Calculated band gaps across crystals of space group C2/m that contain oxygen

We compute the band gaps of 11 crystals of space group C2/m that contain oxygen with PBE, using FLEUR, and collect the results in the table. The column for mean atomic mass follows directly from each formula and involves no calculation of the crystal.

| crystal | band gap (eV) | mean atomic mass (u) |
|---|---|---|
| TiNbV2O8 | 0.000 | 30.9 |
| Ca2ZrTiO6 | 2.775 | 31.5 |
| Na2RuO3 | 0.000 | 32.5 |
| Na2CoSnO4 | 0.333 | 36.0 |
| Mg3ZnCd2O6 | 1.409 | 38.3 |
| Na5In3O4 | 0.000 | 43.6 |
| HfSn3O8 | 1.752 | 55.2 |
| ZrHfO4 | 3.470 | 55.6 |
| Ba2LaNbO6 | 3.117 | 60.2 |
| La2O3 | 3.483 | 65.2 |
| Lu2O3 | 3.885 | 79.6 |

- The mean band gap reaches 0.111 eV among the 3 crystals that contain sodium and 2.486 eV among the rest.
- Crystals with a larger band gap mostly have a higher mean atomic mass as well.
- Ca2ZrTiO6 and Na5In3O4 run against this tendency: Ca2ZrTiO6 has the larger band gap of the two (2.775 eV against 0.000 eV), yet its mean atomic mass, 31.5 u, is lower than that of Na5In3O4, 43.6 u.